# Crystals of space group P6_3/mmc that contain tantalum: maximum zone-centre phonon frequency without LO shift, elastic constant C12 and formation energy

For 10 crystals of space group P6_3/mmc that contain tantalum, the maximum zone-centre phonon frequency without LO shift, elastic constant C12 and formation energy were calculated with PET-OMat-S using UPET 0.3.1. The results are given below. No calculation is involved in the mean atomic mass, which is determined by the formula.

```
crystal    max. phonon at Γ, no LO shift (cm⁻¹)  mean atomic mass (u)  C12 (GPa)  formation energy (eV/atom)
LiYTa                                    395.02                 92.27      44.52                       0.453
LiZrTa                                   422.57                 93.04      77.77                       0.305
Hf3Ta2Si                                 450.10                154.24      78.92                       0.049
Zr2TaC                                   539.63                 93.85     130.72                      -0.346
TaV2C2                                   644.38                 61.37     109.98                      -0.424
Ti2TaAlC2                                650.70                 54.61      89.18                      -0.781
TaRuN2                                   650.89                 77.51     254.50                      -0.360
Ti3TaC2                                  651.18                 58.10     156.67                      -0.600
Ta3C2                                    656.57                113.37     116.89                      -0.400
TaW2C2                                   659.64                114.53     152.66                      -0.065
```

The highest elastic constant C12 in the table belongs to TaRuN2, at 254.50 GPa. The lowest elastic constant C12 belongs to LiYTa, at 44.52 GPa. The elastic constant C12 is mostly higher where the maximum zone-centre phonon frequency without LO shift is higher, though not in every case. Ti2TaAlC2 and Zr2TaC run against this tendency: Ti2TaAlC2 has the higher maximum zone-centre phonon frequency without LO shift (650.70 cm⁻¹ against 539.63 cm⁻¹), yet its elastic constant C12 is lower (89.18 GPa against 130.72 GPa). Likewise, Ta3C2 has a higher maximum zone-centre phonon frequency without LO shift than TaRuN2 (656.57 cm⁻¹ and 650.89 cm⁻¹, respectively), while the elastic constant C12 of Ta3C2 (116.89 GPa) is lower than that of TaRuN2 (254.50 GPa). TaRuN2 and TaW2C2 have nearly the same maximum zone-centre phonon frequency without LO shift (650.89 cm⁻¹ and 659.64 cm⁻¹), but their elastic constant C12 differs clearly: 254.50 GPa against 152.66 GPa.